# Crystals of two elements, Fermi velocity and density of states near the Fermi level

For 8 crystals of two elements I calculated the Fermi velocity and density of states near the Fermi level with HSE06, using the unnamed plane-wave code. The results are in the table below. Before these calculations, the structures had been relaxed with r2SCAN. I took the mean atomic mass straight from the formula, not from the calculations.

| crystal | mean Fermi velocity (×10⁵ m/s) | mean atomic mass (u) | DOS within 0.2 eV of the Fermi level (states/eV per atom) |
|---|---|---|---|
| Pt3Rh (Cu3Au type) | 4.42 | 172.0 | 1.2 |
| NiSi (P6_3/mmc) | 9.46 | 43.4 | 0.3 |
| AuPd (R-3m) | 7.06 | 151.7 | 0.4 |
| PdTe (NiAs type) | 6.85 | 117.0 | 0.4 |
| NiSi2 (fluorite) | 7.68 | 38.3 | 0.2 |
| TaPd2 (Immm) | 6.28 | 131.3 | 0.5 |
| Pd2Mo (Immm) | 5.99 | 102.9 | 0.5 |
| CuPd (R-3m) | 8.46 | 85.0 | 0.3 |

On the whole, density of states near the Fermi level falls as Fermi velocity rises in this table, with some exceptions. NiSi does not fit the trend. Compared with NiSi2, its Fermi velocity is higher (9.46 ×10⁵ m/s against 7.68 ×10⁵ m/s), while its density of states near the Fermi level is higher (0.3 states/eV per atom against 0.2 states/eV per atom).